# Calculated volume per atom and formation energy for crystals of space group P4/mmm

For 12 crystals of space group P4/mmm, volume per atom and formation energy were calculated with PBEsol in VASP. The table sums up what came out.

```json
[
  {"crystal": "InCuAg2", "volume per atom (Å³)": 16.4, "formation energy (eV/atom)": 0.0153},
  {"crystal": "Ga3InN4", "volume per atom (Å³)": 10.3, "formation energy (eV/atom)": -0.0410},
  {"crystal": "NbCo6W", "volume per atom (Å³)": 11.3, "formation energy (eV/atom)": -0.1642},
  {"crystal": "CuPt2W", "volume per atom (Å³)": 14.2, "formation energy (eV/atom)": -0.2806},
  {"crystal": "HfRuSe4", "volume per atom (Å³)": 20.1, "formation energy (eV/atom)": -0.4955},
  {"crystal": "LaSn2Pb", "volume per atom (Å³)": 27.4, "formation energy (eV/atom)": -0.5923},
  {"crystal": "NaTlPb2I6", "volume per atom (Å³)": 47.8, "formation energy (eV/atom)": -0.7239},
  {"crystal": "ZrTaC2", "volume per atom (Å³)": 11.7, "formation energy (eV/atom)": -0.8101},
  {"crystal": "NbSe2F", "volume per atom (Å³)": 24.9, "formation energy (eV/atom)": -1.1243},
  {"crystal": "EuSnSO2", "volume per atom (Å³)": 16.9, "formation energy (eV/atom)": -1.6996},
  {"crystal": "ZrTiPb2O6", "volume per atom (Å³)": 13.1, "formation energy (eV/atom)": -2.4457},
  {"crystal": "CaNdV2O5", "volume per atom (Å³)": 11.5, "formation energy (eV/atom)": -2.7335}
]
```

For formation energy, the range runs from -2.7335 eV/atom for CaNdV2O5 up to 0.0153 eV/atom for InCuAg2. There is no obvious pattern connecting volume per atom with formation energy in the table. Crystals that contain oxygen (3 of them) average -2.2929 eV/atom in formation energy, compared with -0.4685 eV/atom for the remainder. Look at ZrTaC2 and CaNdV2O5: with volume per atom at 11.7 Å³ and 11.5 Å³ they are close, yet the formation energy is -0.8101 eV/atom for one and -2.7335 eV/atom for the other.